Minimum direct gap and volume per atom in a set of crystals of space group I-4m2

This section reports calculated minimum direct gap and volume per atom for 17 crystals of space group I-4m2. All values come from GFN1-xTB calculations carried out in tblite.

| crystal | minimum direct gap (eV) | volume per atom (Å³) |
|---|---|---|
| Si2C3 | 2.3 | 10.0 |
| B7P2N5 | 3.7 | 7.5 |
| Si6GeC7 | 2.1 | 11.4 |
| B7As2N5 | 3.1 | 7.9 |
| B3PN2 | 3.9 | 7.8 |
| B3AsP2 | 2.0 | 12.3 |
| Si5Ge4C | 0.2 | 20.1 |
| B3AsN2 | 3.4 | 8.2 |
| Si4SnC5 | 2.1 | 11.7 |
| Si2Ge | 0.6 | 22.7 |
| TiSi4C5 | 0.9 | 11.3 |
| Si4Ge5Pb | 0.3 | 24.7 |
| Si4GeC5 | 2.3 | 11.5 |
| ZrSi6C7 | 0.9 | 12.0 |
| Si5Ge | 0.5 | 22.3 |
| Si4Ge5Sn | 0.3 | 24.0 |
| B7PN6 | 3.4 | 6.7 |

On balance, a larger volume per atom goes with a smaller minimum direct gap in this set. One departure from the trend involves Si4SnC5 and TiSi4C5. The volume per atom is 11.7 Å³ for Si4SnC5 and 11.3 Å³ for TiSi4C5, whereas the minimum direct gap is 2.1 eV and 0.9 eV respectively, so the minimum direct gap of Si4SnC5 is larger despite its larger volume per atom. The comparison of B3PN2 with B7PN6 gives a further counter-example. The volume per atom of B3PN2 is larger (7.8 Å³ versus 6.7 Å³), yet its minimum direct gap is larger, at 3.9 eV as opposed to 3.4 eV.